For 15 crystals that contain manganese we calculated the net spin moment per atom, density and volume per atom with PBE in Quantum ESPRESSO, and the results are gathered in the table below. Note on the columns: the mean atomic mass follows from the formula alone and does not depend on the calculations.

| crystal | net moment per atom (μB) | mean atomic mass (u) | density (g/cm³) | volume per atom (Å³) |
|---|---|---|---|---|
| MnNiO2 (P2/m) | 0.000 | 36 | 6.03 | 10.0 |
| MnCo (P4/mmm) | 0.438 | 57 | 8.97 | 10.5 |
| MnCr2O4 (spinel) | 0.143 | 32 | 4.89 | 10.8 |
| Mn6SiGe (P4/mmm) | 1.310 | 54 | 7.56 | 11.8 |
| MnInO3 (P6_3/mmc) | 0.793 | 44 | 6.04 | 12.0 |
| V2Mn2O7 (C2/m) | 0.909 | 29 | 3.87 | 12.6 |
| MnS2 (Pnnm) | 0.000 | 40 | 4.64 | 14.2 |
| Mn2NiAu (P4/mmm) | 2.132 | 91 | 10.49 | 14.5 |
| MnGe2 (I4/mcm) | 0.563 | 67 | 7.43 | 14.9 |
| Mn3Al3Rh2 (P-6m2) | 1.355 | 56 | 6.11 | 15.3 |
| MnTlF3 (cubic perovskite) | 1.000 | 63 | 6.60 | 15.9 |
| Mn2Sb (P4/nmm) | 0.000 | 77 | 7.70 | 16.6 |
| Mn2CoCuSb2 (R3m) | 1.333 | 79 | 7.50 | 17.6 |
| MnAuAs (P4/nmm) | 0.000 | 109 | 10.14 | 17.8 |
| YMnS3 (P6_3/mmc) | 0.800 | 48 | 3.59 | 22.2 |

In this table the net spin moment per atom and the mean atomic mass show no clear relation to each other.